Calculated band gaps of crystals of space group C2 that contain nitrogen

For 10 crystals of space group C2 that contain nitrogen, band gaps were calculated with r2SCAN, using GPAW. Mean atomic mass is fixed by the formula, so it is not a result of these calculations.

```json
[
  {"crystal": "Au4Br2N3Cl", "mean atomic mass (u)": 102.5, "band gap (eV)": 0.00},
  {"crystal": "HfNbN2", "mean atomic mass (u)": 74.9, "band gap (eV)": 0.00},
  {"crystal": "ScIn3Bi2N6", "mean atomic mass (u)": 74.3, "band gap (eV)": 0.67},
  {"crystal": "ZrTiNb4N6", "mean atomic mass (u)": 49.6, "band gap (eV)": 0.00},
  {"crystal": "Zr3Ge3N8", "mean atomic mass (u)": 43.1, "band gap (eV)": 2.02},
  {"crystal": "HfSi3Ge2N8", "mean atomic mass (u)": 37.1, "band gap (eV)": 2.55},
  {"crystal": "Zr3Si3N8", "mean atomic mass (u)": 33.6, "band gap (eV)": 1.94},
  {"crystal": "Si3Ge2SnN8", "mean atomic mass (u)": 32.9, "band gap (eV)": 2.89},
  {"crystal": "Si3Ge3N8", "mean atomic mass (u)": 29.6, "band gap (eV)": 3.53},
  {"crystal": "CaMgHN", "mean atomic mass (u)": 19.8, "band gap (eV)": 2.72}
]
```

Where the band gap is larger, the mean atomic mass is usually lower. Compare ScIn3Bi2N6 and ZrTiNb4N6: the band gap is larger for ScIn3Bi2N6 (0.67 eV, against 0.00 eV), but the mean atomic mass is higher (74.3 u, against 49.6 u).